Below are calculated volume per atom and density for 9 crystals that contain lead. Method: SevenNet-0, program: SevenNet 0.13.0.

<table>
<tr><th>crystal</th><th>volume per atom (Å³)</th><th>density (g/cm³)</th></tr>
<tr><td>MgZr2PbO6 (Pmm2)</td><td>14.92</td><td>5.674</td></tr>
<tr><td>ZnCu2PbSe4 (I-42m)</td><td>24.81</td><td>5.988</td></tr>
<tr><td>Ge3SnPb3C (Cm)</td><td>28.92</td><td>6.962</td></tr>
<tr><td>WMoPb4O10 (Cm)</td><td>18.77</td><td>7.013</td></tr>
<tr><td>SrZrRuPbO6 (Pmmm)</td><td>13.77</td><td>7.031</td></tr>
<tr><td>SiPbC2 (R3m)</td><td>14.46</td><td>7.442</td></tr>
<tr><td>SiPb2N4 (Cc)</td><td>14.15</td><td>8.356</td></tr>
<tr><td>AlAu2PbO4 (P-6m2)</td><td>14.21</td><td>10.113</td></tr>
<tr><td>Mn2Co4PbSb (P4/mmm)</td><td>13.82</td><td>10.135</td></tr>
</table>

Crystals with a larger volume per atom mostly have a lower density, though not in every case. AlAu2PbO4 and SrZrRuPbO6 go against this. AlAu2PbO4 has the larger volume per atom of the two (14.21 Å³ against 13.77 Å³), yet its density is higher: 10.113 g/cm³ against 7.031 g/cm³. Density is mean atomic mass over volume per atom. For AlAu2PbO4 the volume per atom is larger than for SrZrRuPbO6, but the mean atomic mass is higher too, 87 u against 58 u, and by enough to make AlAu2PbO4 the denser of the two. A further exception: Ge3SnPb3C has a larger volume per atom than MgZr2PbO6 (28.92 Å³ and 14.92 Å³), and still its density of 6.962 g/cm³ is higher than the 5.674 g/cm³ of MgZr2PbO6. The atoms of Ge3SnPb3C are heavier on average than those of MgZr2PbO6 (121 u against 51 u). That alone makes Ge3SnPb3C the denser crystal, even though its volume per atom is larger, because density is mean atomic mass over volume per atom.

One caveat: these calculations say nothing about whether every crystal here can be made, and some are known only on paper.